The table below lists the formation energy and density of 12 crystals that contain calcium, all calculated with r2SCAN in VASP.

```
crystal              formation energy (eV/atom)  density (g/cm³)
CaAl2 (P6/mmm)                            −0.28             2.27
Sr3CaPb12 (Im-3m)                         −0.44             9.30
BaCaPd4Bi4 (I4/mmm)                       −0.48             8.98
CaH2 (P6_3/mmc)                           −0.61             2.09
BaCaPd4P4 (I4/mmm)                        −0.83             6.66
Ca4SnAs (I4mm)                            −0.83             3.29
CaCuAs (P4/nmm)                           −0.86             5.08
CaGaPt (Pnma)                             −0.99             8.50
NaCa4AsO3 (P-6m2)                         −2.07             2.43
Ca2SeS (P-6m2)                            −2.22             2.64
CsCaBr3 (P6_3/mmc)                        −2.34             3.61
Ca2NiWO6 (I4/m)                           −2.62             6.03
```

Among these crystals, CaAl2 has the highest formation energy, at −0.28 eV/atom, while Ca2NiWO6 has the lowest formation energy, at −2.62 eV/atom. There is no clear link between the density and the formation energy in these results.

Not every crystal here is known to be makeable. Calculations of this kind can't settle that, and some exist only on paper.